The table lists minimum direct gaps for 12 crystals that contain zinc, calculated at the PBE level with GPAW. All crystal structures are those relaxed with PBEsol before the present runs. Values of mean atomic mass come from the chemical formula rather than from the calculations.

| crystal | minimum direct gap (eV) | mean atomic mass (u) |
|---|---|---|
| ZnCdSe2 (R3m) | 0.74 | 83.9 |
| Zn2CdSe3 (P6_3mc) | 0.89 | 80.0 |
| CaZnTeSe (R3m) | 1.34 | 78.0 |
| ZnBe2Cd3Se6 (P1) | 1.37 | 74.5 |
| Mg2ZnCdSe4 (Pm) | 1.43 | 67.8 |
| Mg5ZnSe6 (Cmmm) | 0.86 | 55.1 |
| NaZnAs (P4/nmm) | 0.50 | 54.4 |
| Nb2ZnCdS7 (C2) | 0.69 | 53.5 |
| ZnCdSnO4 (Pmc2_1) | 0.84 | 51.5 |
| Zn3CdO4 (Pm) | 0.36 | 46.6 |
| HfZn4SiO8 (I-4) | 2.59 | 42.6 |
| ScZn2S3F (P-6m2) | 1.70 | 41.6 |

The minimum direct gap of HfZn4SiO8, 2.59 eV, is the largest minimum direct gap listed, while that of Zn3CdO4, 0.36 eV, is the smallest minimum direct gap. No clear link between minimum direct gap and mean atomic mass appears among these crystals.